### Results for crystals of space group Cm: band gaps

The band gaps of 6 crystals of space group Cm are listed below. They were computed with VASP 6.6.1, using SCAN. Before these calculations, the structures were relaxed with PBE+D3(BJ). The mean atomic mass is not a result of the calculations. It follows from the formula.

| crystal | band gap (eV) | mean atomic mass (u) |
|---|---|---|
| W3MoSe5S3 | 0.862 | 94.9 |
| LaYC2I2 | 0.000 | 84.3 |
| Ge2Sn2Se7S | 0.213 | 80.6 |
| Nb2Se3SBr4 | 1.046 | 77.4 |
| NbSeSBr2 | 1.298 | 72.7 |
| GaIn3S4 | 1.115 | 67.8 |

The band gap ranges from 0.000 eV for LaYC2I2 to 1.298 eV for NbSeSBr2. The table shows an inverse link. A higher mean atomic mass mostly comes with a smaller band gap. The tendency fails for W3MoSe5S3 and LaYC2I2. Of the two, W3MoSe5S3 has the higher mean atomic mass, with 94.9 u against 84.3 u. But the band gap of W3MoSe5S3 is larger: 0.862 eV against 0.000 eV.